The table below lists the density and mean nearest-neighbour distance of 8 crystals that contain yttrium, as calculated with PET-OMat-S in UPET. No calculation is needed for the mean atomic mass, which is determined by the formula of each crystal.

<table>
<tr><th>crystal</th><th>mean atomic mass (u)</th><th>density (g/cm³)</th><th>mean nearest-neighbour distance (Å)</th></tr>
<tr><td>CaYScTe2Se2 (P2/m)</td><td>83.87</td><td>4.6</td><td>2.83</td></tr>
<tr><td>YPt2Sb2 (I4/mmm)</td><td>144.52</td><td>10.3</td><td>2.81</td></tr>
<tr><td>YBi2IO4 (P4/mmm)</td><td>87.22</td><td>7.7</td><td>2.46</td></tr>
<tr><td>BaY2PtO5 (Immm)</td><td>65.58</td><td>7.1</td><td>2.23</td></tr>
<tr><td>YSc8Ga2InN12 (C2/m)</td><td>36.29</td><td>5.1</td><td>2.23</td></tr>
<tr><td>YSc2GaN4 (P1)</td><td>38.07</td><td>5.1</td><td>2.14</td></tr>
<tr><td>YAl3O6 (R3)</td><td>26.58</td><td>4.5</td><td>1.92</td></tr>
<tr><td>YB3O6 (Ibam)</td><td>21.73</td><td>3.6</td><td>1.49</td></tr>
</table>

A tendency can be seen in the table: where the density is higher, the mean atomic mass is usually higher too. The trend does not hold for YSc8Ga2InN12 and CaYScTe2Se2: although YSc8Ga2InN12 has the higher density of the two (5.1 g/cm³ against 4.6 g/cm³), its mean atomic mass of 36.29 u is lower than the 83.87 u of CaYScTe2Se2. Although the atoms of CaYScTe2Se2 are heavier, CaYScTe2Se2 is the less dense of the two. This is explained by the volume per atom: 30.12 Å³ for CaYScTe2Se2 against 11.72 Å³ for YSc8Ga2InN12. Since density is mean atomic mass divided by volume per atom, the larger volume more than makes up for the heavier atoms. The highest density in the table is found for YPt2Sb2, at 10.3 g/cm³, and the lowest density for YB3O6, at 3.6 g/cm³.

The calculations do not decide whether all the crystals can be made, and some of them have not been made at all.